The change in volume per atom and distance to the site's neighbours shown below were computed for 9 point defects in crystals that contain germanium using LDA in VASP 6.6.1.

| crystal | crystal structure | defect | change in volume (%) | mean distance to neighbours (Å) |
|---|---|---|---|---|
| SiGeSn2 | P3m1 | 25% In | -1.3 | 2.731 |
| Si7Ge | R3m | P-doped, cell of 32 atoms | -1.1 | 2.335 |
| Mg2Ge | antifluorite | Ga-doped, cell of 48 atoms | -0.4 | 2.672 |
| SiGe2Sn | P-4m2 | In-doped, cell of 32 atoms | -0.3 | 2.564 |
| SiGe2C | R3m | Al-doped, cell of 28 atoms | -0.2 | 2.342 |
| GeO2 | P4_2/mnm | B-doped, cell of 24 atoms | 0.0 | 1.962 |
| Ge5Sn | Imm2 | 20% As, +1.6% biaxial strain in the (100) plane | 0.1 | 2.602 |
| GeFe2O4 | spinel | Ga-doped, cell of 28 atoms | 0.2 | 1.842 |
| Mg2SiGeO6 | R3 | In-doped, cell of 40 atoms | 4.1 | 2.094 |

Crystals with a larger distance to the site's neighbours tend to have a smaller change in volume per atom. An example of an exception is provided by Ge5Sn with 20% As and P-doped Si7Ge. The distance to the site's neighbours is larger for Ge5Sn with 20% As (2.602 Å) than for P-doped Si7Ge (2.335 Å), but the change in volume per atom is larger for Ge5Sn with 20% As, at 0.1 % against -1.1 %. At one end of the range stands SiGeSn2 with 25% In, with a distance to the site's neighbours of 2.731 Å, and at the other Ga-doped GeFe2O4, with 1.842 Å.